**Volume per atom and minimum optical phonon frequency of crystals of space group P3m1 from calculation**

The following table summarizes the volume per atom and minimum optical phonon frequency calculated for 7 crystals of space group P3m1, where every calculation used LDA in CP2K.

```
crystal,volume per atom (Å³),min. optical phonon at Γ (cm⁻¹)
AlGa2As3,22.2,56.0
AlCuAg,14.2,86.4
Cd2HgTe2Se,31.7,22.2
Al2GaNi2,13.0,159.0
AlGa2N3,10.9,123.2
Cd2AsI,32.0,27.1
AlGa2P3,19.8,72.2
```

Of all entries, Al2GaNi2 shows the highest minimum optical phonon frequency, 159.0 cm⁻¹, and Cd2HgTe2Se the lowest, 22.2 cm⁻¹. Across the table, the volume per atom generally runs opposite to the minimum optical phonon frequency: where the minimum optical phonon frequency is higher, the volume per atom is usually smaller. For Al2GaNi2 and AlGa2N3 the tendency does not hold. With 159.0 cm⁻¹, the minimum optical phonon frequency of Al2GaNi2 is higher than the 123.2 cm⁻¹ of AlGa2N3, yet its volume per atom, 13.0 Å³, is larger than 10.9 Å³. Averaged over the 4 crystals that contain gallium, the minimum optical phonon frequency is 102.6 cm⁻¹, compared with 45.2 cm⁻¹ for the others.